# The density of states near the Fermi level and Fermi velocity of crystals of three elements

For 13 crystals of three elements, the table gives the density of states near the Fermi level and Fermi velocity as calculated with rSCAN. The calculations were run in Quantum ESPRESSO. The calculations start from structures that were relaxed earlier with PBEsol. Unlike the other columns, the mean atomic mass needs no calculation, since it is fixed by the formula alone.

```
crystal           mean atomic mass (u)  DOS within 0.2 eV of the Fermi level (states/eV per atom)  mean Fermi velocity (×10⁵ m/s)
NbAlC2 (P-6m2)                    36.0                                                       0.25                             4.5
Cu2AgAu (Pmm2)                   108.0                                                       0.27                            10.1
WMoN2 (P-3m1)                     77.0                                                       0.42                             7.6
TaNbC2 (P-6m2)                    74.5                                                       0.42                             6.3
NbVC2 (P-6m2)                     42.0                                                       0.55                             4.6
Fe2PdPt (Pmmm)                   103.3                                                       0.58                             5.0
Mn2FeNi (P4/mmm)                  56.1                                                       0.58                             3.8
TaNbMo2 (P2/m)                   116.4                                                       0.62                             6.4
Co2PdPt (Pmmm)                   104.8                                                       0.81                             3.8
HfCrMo2 (P2/m)                   105.6                                                       0.82                             4.6
Ti2PdPt (Pmm2)                    99.3                                                       0.92                             3.5
Ti2AuPd (Pmm2)                    99.8                                                       0.94                             3.0
CoNiRu (P3m1)                     72.9                                                       1.12                             3.4
```

The Fermi velocity ranges from 3.0 ×10⁵ m/s for Ti2AuPd to 10.1 ×10⁵ m/s for Cu2AgAu. The density of states near the Fermi level mostly runs against the Fermi velocity, so that a higher Fermi velocity tends to come with a lower density of states near the Fermi level. One exception is TaNbMo2 compared with NbAlC2: its Fermi velocity is higher, 6.4 ×10⁵ m/s against 4.5 ×10⁵ m/s, but its density of states near the Fermi level of 0.62 states/eV per atom is higher than the 0.25 states/eV per atom of NbAlC2. The 4 crystals that contain palladium have a mean Fermi velocity of 3.8 ×10⁵ m/s, against 5.7 ×10⁵ m/s for the rest.